## A look at maximum atomic spin moment and distance to the site's neighbours in iron-doped crystals

Calculations with PBEsol, run in VASP, supplied the maximum atomic spin moment and distance to the site's neighbours of the 13 iron-doped crystals collected in the table below.

```
crystal	crystal structure	defect	max. spin moment of an atom (μB)	mean distance to neighbours (Å)
Au	fcc	Fe-doped, cell of 27 atoms	3.0	2.837
Li5Al4	P-3m1	Fe-doped, cell of 36 atoms	2.0	2.820
TiAlNi2	Heusler	Fe-doped, cell of 32 atoms	2.0	2.582
MnCoTe	half-Heusler	Fe-doped, cell of 24 atoms	3.4	2.495
Cr2CdSe4	spinel	Fe-doped, cell of 28 atoms	3.1	2.421
NbNiSi	half-Heusler	Fe-doped, cell of 24 atoms	2.8	2.403
Cr2CuSe4	spinel	Fe-doped, cell of 28 atoms	2.8	2.334
AlGa2P3	P3m1	Fe-doped, cell of 24 atoms	2.4	2.243
Zr2TiN3	P-3m1	Fe-doped, cell of 24 atoms	3.1	2.216
MnO	R-3m	Fe-doped, −3.6% biaxial strain in the (0001) plane, cell of 28 atoms	4.2	2.137
TiCrN2	P4/mmm	Fe-doped, cell of 32 atoms	2.7	2.112
Ni20Sn3B6	Fm-3m	Fe-doped, cell of 29 atoms	0.0	2.039
Ga3InN4	P3m1	Fe-doped, cell of 32 atoms	3.7	1.968
```

The largest distance to the site's neighbours in the table belongs to Fe-doped Au, at 2.837 Å, while Fe-doped Ga3InN4 sits at the other end with 1.968 Å. No consistent relation between the maximum atomic spin moment and the distance to the site's neighbours emerges from these values. Taken as a group, the 3 crystals that contain nitrogen reach an average distance to the site's neighbours of 2.099 Å, whereas the rest average 2.431 Å.